Minimum direct gaps in crystals that contain hafnium, computed values

Using GPAW 26.7.0 with HSE06@PBE, minimum direct gaps were calculated for 14 crystals that contain hafnium. The table gives the results. Structures used here were first relaxed at the r2SCAN level. The mean atomic mass is not a calculated result. It follows directly from the formula.

| crystal | structure | minimum direct gap (eV) | mean atomic mass (u) |
|---|---|---|---|
| Hf3Si5C8 | P-4 | 1.30 | 48.25 |
| LaHfNO2 | I2_12_12_1 | 3.98 | 72.68 |
| HfSiO4 | Fmmm | 5.94 | 45.10 |
| HfSi3O8 | P3m1 | 6.17 | 32.56 |
| KHf2BiO6 | P4/mmm | 4.31 | 70.11 |
| BaHf2SnO6 | P4/mmm | 4.08 | 70.90 |
| Sr3HfSn2O9 | P4/mmm | 4.04 | 54.85 |
| HfSi3O8 | P2/m | 3.74 | 32.56 |
| HfSnO4 | P4/mmm | 2.53 | 60.20 |
| ZrHf3O8 | P-42m | 6.50 | 62.89 |
| HfSiO4 | P6_3mc | 6.40 | 45.10 |
| HfSnO4 | I4_1md | 4.09 | 60.20 |
| Zr3HfO8 | Amm2 | 6.26 | 48.35 |
| CaHf2PbO6 | Amm2 | 4.55 | 70.03 |

Here the mean atomic mass gives no useful hint about the minimum direct gap. The minimum direct gap ranges from 1.30 eV for Hf3Si5C8 to 6.50 eV for ZrHf3O8. With mean atomic masses of 48.25 u and 48.35 u, Hf3Si5C8 and Zr3HfO8 are close, but their minimum direct gaps of 1.30 eV and 6.26 eV are not.